For 9 films that contain arsenic, the minimum direct gap, electron affinity and ionisation energy were calculated with PBE in VASP, and the results are collected in the following table. Relaxation of the crystal structures had been carried out with PBEsol before the present calculations were made.

| crystal | crystal structure | film | minimum direct gap (eV) | electron affinity (eV) | ionisation energy (eV) |
|---|---|---|---|---|---|
| Zr4As4C(100) | I4/mmm | 9.3 Å | 0.3 | 4.13 | 4.4 |
| Al3AsP2(11-20) | P3m1 | 5.9 Å | 0.4 | 5.14 | 5.5 |
| BaZn2As2(101) | – | 12 Å, As at the surface | 0.5 | 3.99 | 4.4 |
| AlGa2Sb2As(100) | Imm2 | 8.5 Å | 0.5 | 4.13 | 4.6 |
| GaAlAs2(11-20) | R3m | 16.1 Å | 1.2 | 4.18 | 5.1 |
| AlGaInAs3(11-20) | P3m1 | 8.2 Å | 1.3 | 3.97 | 5.1 |
| AlIn4As2P3(11-20) | R3m | 8.3 Å | 1.3 | 3.90 | 5.2 |
| Al5As2P3(100) | Imm2 | 7.9 Å | 1.3 | 4.29 | 5.6 |
| Mg2As2O7(110) | C2/m | 5.1 Å | 3.4 | 4.24 | 7.7 |

A tendency is seen for the minimum direct gap to increase with the ionisation energy: crystals with a higher ionisation energy mostly show a larger minimum direct gap. An exception is provided by Al3AsP2(11-20) and GaAlAs2(11-20). The ionisation energy is higher for Al3AsP2(11-20), at 5.5 eV compared with 5.1 eV, yet the minimum direct gap of Al3AsP2(11-20) is smaller, at 0.4 eV compared with 1.2 eV. The values of the minimum direct gap extend from 0.3 eV, obtained for Zr4As4C(100), up to 3.4 eV, obtained for Mg2As2O7(110).